**Calculated maximum gap near the Fermi level and change in volume per atom of arsenic-doped crystals**

Using GPAW 26.7.0 at the r2SCAN level, the maximum gap near the Fermi level and change in volume per atom were computed for 12 arsenic-doped crystals, and the table below reports them.

| crystal | crystal structure | defect | max. gap near the Fermi level (eV) | change in volume (%) |
|---|---|---|---|---|
| SiC | wurtzite | As-doped, cell of 36 atoms | 2.4 | 4.350 |
| GeN2 | Pa-3 | As-doped, cell of 24 atoms | 0.9 | 2.419 |
| SiGe2Sn | I-42d | As-doped, cell of 32 atoms | 0.3 | 0.666 |
| Li2Se | antifluorite | As-doped, cell of 48 atoms | 2.9 | 0.395 |
| Si3Ge2 | Cm | As-doped, cell of 30 atoms | 0.7 | 0.251 |
| Si3Ge | P-4m2 | As-doped, cell of 32 atoms | 0.7 | 0.030 |
| Si7Ge | Pm | As-doped, cell of 32 atoms | 0.4 | -0.020 |
| Si5Ge2 | Imm2 | As-doped, cell of 28 atoms | 0.3 | -0.298 |
| Si4Ge | R3m | As-doped, cell of 30 atoms | 0.6 | -0.336 |
| Si2GeC | I-42d | As-doped, cell of 32 atoms | 0.5 | -0.376 |
| Li8TeS3 | Pm-3m | As-doped, cell of 48 atoms | 2.6 | -1.274 |
| Be4Te3Se | P-43m | As-doped, cell of 32 atoms | 2.2 | -1.886 |

In this table, change in volume per atom and maximum gap near the Fermi level show no clear relation to each other. Averaged over the 8 crystals that contain germanium, the maximum gap near the Fermi level is 0.6 eV. For the rest of the table the mean is 2.5 eV.